Point defects in crystals that contain oxygen: calculated change in volume per atom and distance to the site's neighbours

This table holds the change in volume per atom and distance to the site's neighbours that I calculated for 12 point defects in crystals that contain oxygen. The calculations were done with PET-OMat-S+D3(BJ) in UPET 0.3.1.

| crystal | crystal structure | defect | change in volume (%) | mean distance to neighbours (Å) |
|---|---|---|---|---|
| ZnSnO3 | R-3 | 25% Cu | -0.46 | 2.0494 |
| SiO2 | C2 | B-doped, cell of 24 atoms | -8.18 | 1.4729 |
| LaVO4 | I4_1/amd | 4.17% N | 0.32 | 1.7214 |
| V2O5 | Pmmn | 25% Sn | 2.03 | 2.0126 |
| ZrO2 | Pca2_1 | 12.5% Cd | 2.17 | 2.3267 |
| ZnSn2O3 | P2_1/m | Cd-doped, cell of 24 atoms | -0.25 | 2.3036 |
| Sr2CrClO4 | Pbcm | Te-doped, cell of 32 atoms | 0.24 | 3.5726 |
| CrPO4 | Cmcm | 16.7% Sn | 3.33 | 1.9345 |
| GeO2 | rutile | 12.5% Fe | 1.15 | 1.9556 |
| LiO | P6_3/mmc | 25% As | 27.65 | 1.7564 |
| Na2SO4 | Fddd | 25% V | 3.94 | 1.7335 |
| HfGe3O8 | Cmmm | 6.25% N | 0.70 | 1.9755 |

Of all the crystals, LiO with 25% As has the largest change in volume per atom, at 27.65 %, and B-doped SiO2 has the smallest, at -8.18 %. Comparing the change in volume per atom with the distance to the site's neighbours, I find no consistent pattern.